Computed band gap and ionisation energy of films with (110) faces

Calculated values of band gap and ionisation energy follow for 7 films with (110) faces. Method: LDA. Program: GPAW with local orbitals. The crystal structures were relaxed beforehand with PBEsol.

```
crystal,crystal structure,film,band gap (eV),ionisation energy (eV)
Hg5Se2S3(110),–,"10 Å, Se at the surface",0.36,5.41
HgS(110),–,"10 Å, S at the surface",0.45,5.71
Ga2SbAs(110),–,"8 Å, Sb at the surface",0.50,4.47
CdO(110),zinc blende,7.2 Å,0.62,6.17
GaAs(110),–,"8 Å, As at the surface",1.02,5.12
Ga2AsP(110),–,"8 Å, P at the surface",1.10,5.37
CdS(110),zinc blende,12.4 Å,1.38,6.23
```

CdS(110) has the highest ionisation energy in the table, at 6.23 eV. Ga2SbAs(110) has the lowest, at 4.47 eV. Knowing the band gap of a crystal in this table does not help predict its ionisation energy. The 3 crystals that contain gallium have a mean ionisation energy of 4.99 eV. The others average 5.88 eV.